What follows is a table of elastic constant C44 and formation energy for 9 crystals of space group P-31m, all of it calculated with rVV10 in the unnamed plane-wave code.

```
crystal,C44 (GPa),formation energy (eV/atom)
ScSiS3,6.7,-1.3460
HfTi2Se6,12.1,-1.1351
ScSiSe3,8.4,-1.0188
ScSiTe3,10.3,-0.6426
AlGeTe3,6.3,-0.2065
AlSnTe3,1.3,-0.1892
InGeTe3,8.2,-0.1602
GeBiTe3,12.3,-0.1439
GaGeTe3,6.7,-0.0917
```

The highest formation energy in the table belongs to GaGeTe3, at -0.0917 eV/atom, and the lowest to ScSiS3, at -1.3460 eV/atom. The elastic constant C44 tells me little about the formation energy here. The two do not seem to be related in any clear way.